## Computed volume per atom, density and density of states near the Fermi level of crystals that contain ruthenium

Below are volume per atom, density and density of states near the Fermi level of 8 crystals that contain ruthenium. They come from HISS calculations run in the unnamed plane-wave code. The mean atomic mass column is derived from the formula alone.

```
crystal           volume per atom (Å³)  mean atomic mass (u)  density (g/cm³)  DOS within 0.2 eV of the Fermi level (states/eV per atom)
Ti2RuMoN2 (Imm2)                  11.3                 53.46             7.88                                                      0.226
AlRu (CsCl type)                  13.0                 64.03             8.18                                                      0.550
RuSi (Pnma)                       13.1                 64.58             8.21                                                      0.361
Ti5Ru3 (P4/mmm)                   14.7                 67.82             7.65                                                      0.490
Ru4SiGe (P4/mmm)                  14.6                 84.17             9.56                                                      0.802
NbRu3 (P6_3/mmc)                  14.1                 99.03            11.64                                                      0.789
RuSn2 (I4/mcm)                    19.0                112.83             9.87                                                      0.422
Ru3W (P6_3/mmc)                   13.7                121.76            14.80                                                      0.834
```

RuSn2 has the largest volume per atom in the table, at 19.0 Å³. Ti2RuMoN2 has the smallest, at 11.3 Å³. As a tendency, a higher mean atomic mass goes with a larger volume per atom. The tendency does not hold for Ru3W and Ti5Ru3. Ru3W has a higher mean atomic mass (121.76 u vs. 67.82 u). Its volume per atom is nonetheless smaller (13.7 Å³ vs. 14.7 Å³).